**Calculated mean nearest-neighbour distance and lattice parameter c for crystals of space group Pmmn**

The table gives calculated values of the mean nearest-neighbour distance and lattice parameter c for 12 crystals of space group Pmmn. The calculations were done in the unnamed plane-wave code with rVV10.

| crystal | mean nearest-neighbour distance (Å) | c (Å) |
|---|---|---|
| CrSBr | 2.4515 | 7.925 |
| CrClO | 2.1103 | 7.675 |
| CuTe | 2.6333 | 7.101 |
| WMoTe4 | 2.7659 | 6.235 |
| GaSBr | 2.4840 | 7.586 |
| Nb2S5 | 2.2801 | 5.865 |
| LuSBr | 2.7122 | 7.945 |
| VClO | 2.0952 | 7.821 |
| CdHgO2 | 2.3879 | 6.953 |
| TiClO | 2.1554 | 7.472 |
| CoSBr | 2.3197 | 7.825 |
| FeClO | 2.0585 | 7.797 |

Comparing the lattice parameter c with the mean nearest-neighbour distance does not show a clear pattern in this table. The largest lattice parameter c is found for LuSBr and the smallest for Nb2S5, with values of 7.945 Å and 5.865 Å. A mean lattice parameter c of 7.820 Å is found for the 4 crystals that contain bromine, while the other crystals have a mean of 7.115 Å.